# Volume per atom, effective hole mass, transverse speed of sound and Poisson's ratio across crystals of space group R3m that contain oxygen

This data set contains 8 crystals of space group R3m that contain oxygen. For each, Quantum ESPRESSO with PBEsol provides the calculated volume per atom, effective hole mass, transverse speed of sound and Poisson's ratio.

```
crystal	volume per atom (Å³)	hole mass (mₑ)	transverse speed of sound (km/s)	Poisson's ratio
CsRbBr2O6	18.80	1.8	1.62	0.248
RbBrO3	17.73	1.9	1.82	0.237
Rb2IBrO6	17.95	1.3	1.84	0.221
KBrO3	16.65	1.3	2.07	0.216
InAsO3	15.61	2.1	2.12	0.373
HfGeO3	13.95	1.4	2.60	0.332
ScZnInO4	12.51	1.9	3.12	0.347
MgScGaO4	11.19	1.5	3.98	0.320
```

Crystals with a larger effective hole mass mostly have a higher Poisson's ratio as well. RbBrO3 breaks the pattern relative to HfGeO3. Its effective hole mass is larger (1.9 mₑ against 1.4 mₑ), while its Poisson's ratio is lower (0.237 against 0.332).